The values in the table are the bulk modulus, density and shear modulus of 9 crystals that contain germanium, each calculated with PBEsol in VASP 6.6.1.

| crystal | bulk modulus (GPa) | density (g/cm³) | shear modulus (GPa) |
|---|---|---|---|
| Ge5C (I-4m2) | 87 | 5.53 | 54.1 |
| CaPd2Ge2 (I4/mmm) | 99 | 7.19 | 29.7 |
| GeSn (NiAs type) | 52 | 6.69 | 13.2 |
| Si3Ge5Sn2 (I-4m2) | 68 | 4.76 | 43.2 |
| CaGeBH (P3m1) | 80 | 3.97 | 68.0 |
| TaWGe (I4mm) | 224 | 15.18 | 80.9 |
| HfGeO4 (P2_1/c) | 224 | 8.05 | 112.5 |
| HfTaGe2 (P4/mmm) | 146 | 11.42 | 62.6 |
| Cd2Ge2AsP3 (C2) | 70 | 4.89 | 34.8 |

Broadly, the crystals with the higher bulk moduli were also those with the higher densities. Not every pair followed this tendency. CaGeBH had the higher bulk modulus (80 GPa against 52 GPa for GeSn), yet its density was lower: 3.97 g/cm³ against 6.69 g/cm³. At one end of the range was TaWGe, with a density of 15.18 g/cm³. At the other was CaGeBH, with 3.97 g/cm³.